**Band gap, electron affinity and ionisation energy of films that contain chlorine**

Calculated values of band gap, electron affinity and ionisation energy are reported here for 8 films that contain chlorine. They were obtained with VASP at the revTPSS level. All calculations used structures that had been relaxed beforehand with PBEsol.

```
crystal	crystal structure	film	band gap (eV)	electron affinity (eV)	ionisation energy (eV)
Cs2TiCl6(111)	Fm-3m	17.6 Å	2.462	4.22	6.7
LiCl(001)	rock salt	5.1 Å	6.159	1.05	7.2
Mg2BrCl3(11-20)	P-6m2	10.8 Å	3.439	3.25	6.7
CsCl(110)	CsCl type	8.6 Å	4.660	0.79	5.4
Cs2TeCl6(111)	Fm-3m	18.1 Å	2.775	3.25	6.0
BaHCl(100)	P4/nmm	10.9 Å	3.724	1.01	4.7
Cs2TiBr2Cl4(110)	Imm2	18.0 Å	1.873	4.29	6.2
NaClO3(001)	P2_1/m	6.2 Å	5.685	1.09	6.8
```

Across the table, the electron affinity is largest for Cs2TiBr2Cl4(110) (4.29 eV) and smallest for CsCl(110) (0.79 eV). There is a general tendency for the electron affinity to decrease as the band gap increases. A comparison of LiCl(001) and CsCl(110) runs against this tendency. LiCl(001) has the larger band gap of the two (6.159 eV against 4.660 eV), while its electron affinity (1.05 eV) is larger than that of CsCl(110) (0.79 eV).